# Formation energy, density and mean nearest-neighbour distance across crystals that contain zinc

This page lists the formation energy, density and mean nearest-neighbour distance of 12 crystals that contain zinc. I calculated all values with PET-OMAD-S in UPET.

```json
[
  {"crystal": "MgZnSi2N4", "structure": "Pc", "formation energy (eV/atom)": -1.1236, "density (g/cm³)": 4.005, "mean nearest-neighbour distance (Å)": 1.8212},
  {"crystal": "Zn3MoN4", "structure": "P2_1", "formation energy (eV/atom)": -0.1632, "density (g/cm³)": 5.877, "mean nearest-neighbour distance (Å)": 1.8739},
  {"crystal": "ZnAl4CdSe8", "structure": "C2", "formation energy (eV/atom)": -0.7781, "density (g/cm³)": 4.459, "mean nearest-neighbour distance (Å)": 2.4224},
  {"crystal": "ZnGa2Se4", "structure": "I-4", "formation energy (eV/atom)": -0.6178, "density (g/cm³)": 5.255, "mean nearest-neighbour distance (Å)": 2.4269},
  {"crystal": "ZnCd2SeS2", "structure": "P3m1", "formation energy (eV/atom)": -0.6314, "density (g/cm³)": 5.021, "mean nearest-neighbour distance (Å)": 2.4422},
  {"crystal": "ZnCd3Se2S2", "structure": "Cm", "formation energy (eV/atom)": -0.6227, "density (g/cm³)": 5.200, "mean nearest-neighbour distance (Å)": 2.4545},
  {"crystal": "MgZnSe2", "structure": "P6_3mc", "formation energy (eV/atom)": -0.9247, "density (g/cm³)": 4.240, "mean nearest-neighbour distance (Å)": 2.4732},
  {"crystal": "Zn6Te5S", "structure": "P31m", "formation energy (eV/atom)": -0.4528, "density (g/cm³)": 5.579, "mean nearest-neighbour distance (Å)": 2.4999},
  {"crystal": "Mg2ZnAsP", "structure": "P3m1", "formation energy (eV/atom)": -0.4958, "density (g/cm³)": 3.868, "mean nearest-neighbour distance (Å)": 2.5600},
  {"crystal": "Ti2Zn3Rh3", "structure": "Fmmm", "formation energy (eV/atom)": -0.5425, "density (g/cm³)": 9.029, "mean nearest-neighbour distance (Å)": 2.5979},
  {"crystal": "Zn3In2Pt3", "structure": "Pmm2", "formation energy (eV/atom)": -0.3226, "density (g/cm³)": 12.994, "mean nearest-neighbour distance (Å)": 2.6610},
  {"crystal": "ZnPdPb8", "structure": "C222", "formation energy (eV/atom)": -0.0283, "density (g/cm³)": 10.996, "mean nearest-neighbour distance (Å)": 2.8849}
]
```

Density ranges from 3.868 g/cm³ for Mg2ZnAsP up to 12.994 g/cm³ for Zn3In2Pt3. Crystals with a higher density mostly have a higher formation energy as well, though not in every case. One exception is ZnCd2SeS2: its density is higher than that of Mg2ZnAsP (5.021 g/cm³ against 3.868 g/cm³), yet its formation energy is lower (-0.6314 eV/atom against -0.4958 eV/atom). For the crystals that contain magnesium, 3 in all, the density averages 4.038 g/cm³. For the remaining ones it averages 7.157 g/cm³.